Computed density, formation energy and mean nearest-neighbour distance for crystals that contain silicon

r2SCAN calculations performed in VASP 6.6.1 provide the density, formation energy and mean nearest-neighbour distance of the 15 crystals that contain silicon collected here. The mean atomic mass listed in the table is obtained from the formula and does not depend on the calculations.

```json
[
  {"crystal": "La2Pt2SiGe (Imm2)", "mean atomic mass (u)": 128, "density (g/cm³)": 9.40, "formation energy (eV/atom)": -1.252, "mean nearest-neighbour distance (Å)": 2.696},
  {"crystal": "TiTa2Si3Ge3 (C2)", "mean atomic mass (u)": 79, "density (g/cm³)": 8.71, "formation energy (eV/atom)": -0.360, "mean nearest-neighbour distance (Å)": 2.607},
  {"crystal": "Si3Sn6Pb (Cm)", "mean atomic mass (u)": 100, "density (g/cm³)": 5.44, "formation energy (eV/atom)": 0.139, "mean nearest-neighbour distance (Å)": 2.593},
  {"crystal": "W3MoSi8 (Cmmm)", "mean atomic mass (u)": 73, "density (g/cm³)": 8.99, "formation energy (eV/atom)": -0.345, "mean nearest-neighbour distance (Å)": 2.588},
  {"crystal": "TaNb3Si8 (C222)", "mean atomic mass (u)": 57, "density (g/cm³)": 6.48, "formation energy (eV/atom)": -0.485, "mean nearest-neighbour distance (Å)": 2.542},
  {"crystal": "Si2Ge3Sn3 (P3m1)", "mean atomic mass (u)": 79, "density (g/cm³)": 4.94, "formation energy (eV/atom)": 0.153, "mean nearest-neighbour distance (Å)": 2.530},
  {"crystal": "Hf2TiNbSi8 (Pmm2)", "mean atomic mass (u)": 60, "density (g/cm³)": 6.51, "formation energy (eV/atom)": -0.505, "mean nearest-neighbour distance (Å)": 2.529},
  {"crystal": "Ti2PdPtSi4 (Pm)", "mean atomic mass (u)": 64, "density (g/cm³)": 7.18, "formation energy (eV/atom)": -0.496, "mean nearest-neighbour distance (Å)": 2.435},
  {"crystal": "Cu4SiGe (Imma)", "mean atomic mass (u)": 59, "density (g/cm³)": 7.48, "formation energy (eV/atom)": 0.067, "mean nearest-neighbour distance (Å)": 2.406},
  {"crystal": "Co2Pd3Si10 (I4/mmm)", "mean atomic mass (u)": 48, "density (g/cm³)": 5.53, "formation energy (eV/atom)": -0.283, "mean nearest-neighbour distance (Å)": 2.369},
  {"crystal": "MgCo6Si6 (P6/mmm)", "mean atomic mass (u)": 42, "density (g/cm³)": 6.01, "formation energy (eV/atom)": -0.361, "mean nearest-neighbour distance (Å)": 2.336},
  {"crystal": "Co2NiRuSi8 (Pmmm)", "mean atomic mass (u)": 42, "density (g/cm³)": 5.28, "formation energy (eV/atom)": -0.384, "mean nearest-neighbour distance (Å)": 2.315},
  {"crystal": "Si5Ge3PbC3 (P3m1)", "mean atomic mass (u)": 50, "density (g/cm³)": 5.19, "formation energy (eV/atom)": 0.256, "mean nearest-neighbour distance (Å)": 2.113},
  {"crystal": "KScSiO4 (P6_3)", "mean atomic mass (u)": 25, "density (g/cm³)": 2.50, "formation energy (eV/atom)": -3.121, "mean nearest-neighbour distance (Å)": 1.854},
  {"crystal": "ZrSiO4 (P321)", "mean atomic mass (u)": 31, "density (g/cm³)": 2.50, "formation energy (eV/atom)": -3.184, "mean nearest-neighbour distance (Å)": 1.755}
]
```

A higher mean atomic mass is, for most entries, accompanied by a larger mean nearest-neighbour distance. One exception concerns Ti2PdPtSi4 and TaNb3Si8. The mean atomic mass is higher for Ti2PdPtSi4 (64 u) than for TaNb3Si8 (57 u), whereas the mean nearest-neighbour distance is smaller for Ti2PdPtSi4 (2.435 Å) than for TaNb3Si8 (2.542 Å). A further deviation concerns Si5Ge3PbC3. Its mean atomic mass is higher than that of MgCo6Si6 (50 u against 42 u), but its mean nearest-neighbour distance is nevertheless smaller, at 2.113 Å compared with 2.336 Å for MgCo6Si6. Among these crystals, La2Pt2SiGe has the largest mean nearest-neighbour distance (2.696 Å) and ZrSiO4 the smallest mean nearest-neighbour distance (1.755 Å).